**Crystals that contain bromine: band gap, maximum zone-centre phonon frequency without LO shift, minimum optical phonon frequency and volume per atom**

Below are 9 crystals that contain bromine. For each one the table gives the band gap, maximum zone-centre phonon frequency without LO shift, minimum optical phonon frequency and volume per atom, as calculated with PBE in CP2K.

| crystal | structure | band gap (eV) | max. phonon at Γ, no LO shift (cm⁻¹) | min. optical phonon at Γ (cm⁻¹) | volume per atom (Å³) |
|---|---|---|---|---|---|
| CsTlBrCl | P4mm | 3.0 | 110.0 | 21 | 44.17 |
| KInBr2 | P-3m1 | 2.7 | 123.5 | 27 | 38.33 |
| KAuBr2 | P-3m1 | 0.9 | 133.8 | 12 | 30.51 |
| KSn2AsBr2 | P-6m2 | 0.0 | 155.2 | 43 | 32.50 |
| Ca2PbBr6 | P-3m1 | 3.1 | 183.2 | 35 | 32.35 |
| K2PtBr4 | P4/mmm | 1.3 | 222.3 | 43 | 36.25 |
| KAgPdBr4 | Pmmm | 0.7 | 247.3 | -36 | 31.55 |
| LiBr | wurtzite | 4.7 | 330.8 | 44 | 25.92 |
| Ti2BrN | P-6m2 | 0.0 | 392.3 | 143 | 13.90 |

Knowing the volume per atom of a crystal in this set tells you little about its band gap. A similar volume per atom does not guarantee a similar band gap. For KSn2AsBr2 the values are 32.50 Å³ and 0.0 eV, for Ca2PbBr6 they are 32.35 Å³ and 3.1 eV. The 5 crystals that contain potassium have a mean band gap of 1.1 eV. The rest average 2.7 eV.

Negative values in the phonon frequency table are imaginary frequencies. Where they appear, the structure is not stable as given.